Effective electron mass, minimum direct gap and density for a set of crystals of three elements

Shown below are 8 crystals of three elements with their effective electron mass, minimum direct gap and density. All values were calculated with PBEsol using VASP.

```
crystal   structure  electron mass (mₑ)  minimum direct gap (eV)  density (g/cm³)
Y4SiO8         C2/m               0.557                     3.59             4.86
TeH2O3           P1               0.826                     3.44             4.52
NaLaS2         R-3m               0.625                     2.87             3.79
Tl2CdCl4     I4/mmm               0.362                     2.82             5.36
ZnPbS2          R3m               0.476                     1.55             5.47
Ag2SO4         Fddd               0.474                     1.37             5.49
CdGeO3         R-3c               0.177                     1.08             7.44
HgPbSe2        P3m1               0.124                     0.55             7.04
```

There is a tendency for the density to be lower where the minimum direct gap is larger. The trend does not hold everywhere. Compared with NaLaS2, Y4SiO8 has a larger minimum direct gap (3.59 eV against 2.87 eV), but its density is higher (4.86 g/cm³ against 3.79 g/cm³). Although their minimum direct gap is almost identical, at 2.87 eV for NaLaS2 and 2.82 eV for Tl2CdCl4, the two differ clearly in density, with 3.79 g/cm³ and 5.36 g/cm³.